Longitudinal speed of sound, Young's modulus, transverse speed of sound and effective electron mass of crystals that contain barium

Values of longitudinal speed of sound, Young's modulus, transverse speed of sound and effective electron mass for 10 crystals that contain barium follow. They were calculated with PBEsol in VASP 6.6.1.

| crystal | structure | longitudinal speed of sound (km/s) | Young's modulus (GPa) | transverse speed of sound (km/s) | electron mass (mₑ) |
|---|---|---|---|---|---|
| Ba3PbS4 | Pm-3m | 4.1 | 66.13 | 2.27 | 0.214 |
| Ba3PbSe4 | Pm-3m | 3.5 | 56.94 | 1.96 | 0.184 |
| BaSn2PbO6 | Pmm2 | 5.6 | 206.99 | 3.20 | 0.233 |
| BaLi2S2 | P-3m1 | 4.9 | 66.68 | 2.88 | 0.651 |
| BaBr2 | Pnma | 2.9 | 28.22 | 1.45 | 0.651 |
| K2BaGeO4 | I-4 | 3.7 | 19.60 | 1.37 | 0.440 |
| KBa2BrO6 | Fm-3m | 5.0 | 101.73 | 2.66 | 0.601 |
| BaSrZrTiO6 | Pmm2 | 6.8 | 215.47 | 3.89 | 0.608 |
| Ba2AuP | Heusler | 3.3 | 63.31 | 1.87 | 0.129 |
| Ba2CaWO6 | Fm-3m | 5.6 | 171.03 | 3.16 | 0.798 |

BaSrZrTiO6 has the highest Young's modulus (215.47 GPa), K2BaGeO4 the lowest Young's modulus (19.60 GPa). Crystals with a higher Young's modulus mostly have a higher transverse speed of sound.

KBa2BrO6 is an exception: its Young's modulus is higher than that of BaLi2S2 (101.73 GPa against 66.68 GPa), yet its transverse speed of sound is lower (2.66 km/s against 2.88 km/s). Mean Young's modulus: 142.96 GPa for the 5 crystals that contain oxygen, 56.26 GPa for the rest.